The table holds calculated change in volume per atom, distance to the site's neighbours and maximum gap near the Fermi level. It covers 17 point defects in crystals that contain aluminium. The method is PBE, and the program is VASP.

```
crystal        crystal structure                      defect  change in volume (%)  mean distance to neighbours (Å)  max. gap near the Fermi level (eV)
AlBO3                       R-3c  Ge-doped, cell of 40 atoms                  3.59                           1.7992                                3.26
AlGa5N6                       Cm                      20% Zn                  0.81                           2.0263                                1.80
AlN                     P6_3/mmc  Ga-doped, cell of 32 atoms                  1.00                           2.0385                                2.99
Al2O3                        R-3                    6.25% Ge                  3.20                           2.0717                                3.17
Al2SiO5                      P-1  Sn-doped, cell of 32 atoms                  5.52                           2.1894                                3.22
Sc2AlInN4                   P2/m  Sn-doped, cell of 32 atoms                 −0.43                           2.2165                                1.42
Ga3AlN4                     P3m1   S-doped, cell of 32 atoms                  4.81                           2.2868                                1.70
Na2AlInSi4O12                 C2  Li-doped, cell of 40 atoms                 −0.82                           2.3520                                4.24
ScAl2InN4                    R3m   S-doped, cell of 32 atoms                  4.13                           2.3984                                1.31
Al4SbAs3                    Amm2                      25% Ge                 −1.50                           2.4669                                0.51
Al2SbAs                     P3m1  Ge-doped, cell of 36 atoms                 −1.46                           2.4711                                0.25
AlGaCu2S4                    I-4  Cd-doped, cell of 32 atoms                  1.99                           2.5066                                1.08
AlGaSbP                      R3m  Zn-doped, cell of 28 atoms                 −0.71                           2.5239                                0.33
AlIn2AsP2                   P3m1  Ge-doped, cell of 24 atoms                  1.01                           2.5355                                0.45
Al5GaAs6                    Pmm2                    8.33% Se                  1.28                           2.5803                                1.07
Al4InAs2P3                   R3m  Se-doped, cell of 30 atoms                  1.09                           2.5846                                1.21
Al3InSb2AsP                 Pmm2  Te-doped, cell of 32 atoms                  2.37                           2.8132                                0.41
```

The maximum gaps near the Fermi level mostly run against the distances to the site's neighbours. A crystal with a larger distance to the site's neighbours usually has a smaller maximum gap near the Fermi level. Compare Li-doped Na2AlInSi4O12 with AlGa5N6 with 20% Zn. The distance to the site's neighbours of Li-doped Na2AlInSi4O12, 2.3520 Å, is larger than the 2.0263 Å of AlGa5N6 with 20% Zn. The maximum gap near the Fermi level of Li-doped Na2AlInSi4O12, 4.24 eV, is larger than the 1.80 eV of AlGa5N6 with 20% Zn. This goes against the tendency. The mean distance to the site's neighbours is 2.5753 Å for the 6 crystals that contain arsenic. For the remaining crystals it is 2.2190 Å. The distance to the site's neighbours ranges from 1.7992 Å for Ge-doped AlBO3 to 2.8132 Å for Te-doped Al3InSb2AsP. Sn-doped Al2SiO5 and Sn-doped Sc2AlInN4 have nearly the same distance to the site's neighbours, 2.1894 Å and 2.2165 Å. Their maximum gaps near the Fermi level differ clearly, at 3.22 eV and 1.42 eV.